**Calculated volume per atom and formation energy of crystals that contain arsenic**

Calculated values of volume per atom and formation energy are given for 11 crystals that contain arsenic. All calculations were carried out in VASP at the PBE level. Calculated volumes are usually slightly overestimated by PBE, and the densities are slightly underestimated as a result.

| crystal | volume per atom (Å³) | formation energy (eV/atom) |
|---|---|---|
| Ti2As2O (Cmcm) | 23.41 | −1.221 |
| Pr2Co2Pt6As (Amm2) | 17.96 | −0.681 |
| Sb2AsPF (C2/m) | 24.31 | −0.465 |
| Cr2AsP7 (Cc) | 15.78 | −0.240 |
| Al3Ga2BAs6 (P3m1) | 22.07 | −0.234 |
| In7Sb3As3P (Imm2) | 31.99 | −0.160 |
| In3Sb2As (Cm) | 34.15 | −0.148 |
| In3AsP2 (P4mm) | 22.89 | −0.010 |
| In4Sb3As (I-42m) | 27.10 | 0.015 |
| Mn3Ge3Sn2As6 (I-4) | 21.23 | 0.065 |
| GaIn4As4N (I4mm) | 21.50 | 0.138 |

Among the listed crystals, the volume per atom of In3Sb2As is largest and that of Cr2AsP7 is smallest, with 34.15 Å³ and 15.78 Å³ respectively. In this table, the formation energy does not follow the volume per atom in any clear way. A mean volume per atom of 29.39 Å³ is obtained for the 4 crystals that contain antimony, compared with 20.69 Å³ for the others.